Below are the surface energy and mean nearest-neighbour distance of 7 films with (110) faces. They were calculated with PET-MAD-S 1.6. The program was UPET.

| crystal | crystal structure | film | surface energy (J/m²) | mean nearest-neighbour distance (Å) |
|---|---|---|---|---|
| TiZn(110) | CsCl type | 8.8 Å | 2.0 | 2.7034 |
| Nb3Mo4(110) | C2/m | 13.1 Å | 2.7 | 2.6503 |
| TiTaRu2(110) | P4/mmm | 8.8 Å | 2.5 | 2.6148 |
| LiPd2Ge(110) | Heusler | 6.4 Å | 0.9 | 2.5359 |
| Ga2GeTe(110) | I-42d | 16.8 Å | 0.6 | 2.5031 |
| AlNi(110) | CsCl type | 4.1 Å | 1.8 | 2.4501 |
| BeSe(110) | zinc blende | 5.4 Å | 0.6 | 2.1733 |

Among these crystals, the mean nearest-neighbour distance is largest for TiZn(110) (2.7034 Å). It is smallest for BeSe(110) (2.1733 Å). Where the surface energy is higher, the mean nearest-neighbour distance is usually larger too. Nb3Mo4(110) and TiZn(110) go against this tendency. The surface energy of Nb3Mo4(110) is higher, at 2.7 J/m² against 2.0 J/m². Yet its mean nearest-neighbour distance is smaller, at 2.6503 Å against 2.7034 Å.